**Survey of elastic constant C11, density, elastic constant C33 and elastic constant C12 in crystals of the WC type**

The table lists the elastic constant C11, density, elastic constant C33 and elastic constant C12 of 16 crystals of the WC type, calculated with PET-MAD-S 1.6 in UPET.

```
crystal  C11 (GPa)  density (g/cm³)  C33 (GPa)  C12 (GPa)
AuPt           281           19.738        212      160.5
WN             556           16.211        634      207.9
CuIr           410           16.096        306      169.6
AuRu           249           16.067        275      204.7
TaN            549           15.077        692      134.6
TaP            247           11.201        367       77.8
HfS            246           10.242        310       76.3
NbN            486            8.098        637      137.1
ZrTe           133            7.450        191       53.7
MoP            336            7.308        441       83.0
CrN            492            6.771        668      142.3
NbP            263            6.441        345       96.0
LuMg            54            6.338         92       39.2
VN             624            6.311        830      140.6
ZrS            216            5.653        328       56.1
SrLa            30            4.418         33       15.6
```

Where the elastic constant C11 is higher, the elastic constant C33 is mostly higher too. An exception is AuPt. With a higher elastic constant C11 than ZrS (281 GPa and 216 GPa), it has the lower elastic constant C33 (212 GPa and 328 GPa).

VN shows the highest elastic constant C11 of the set, 624 GPa, and SrLa the lowest, 30 GPa. Down the group, the elastic constant C11 does not change in one direction: VN 624 GPa, NbN 486 GPa, TaN 549 GPa. Dividing the table by whether the crystals contain nitrogen gives 5 crystals with a mean elastic constant C11 of 541 GPa and a remainder with a mean of 224 GPa.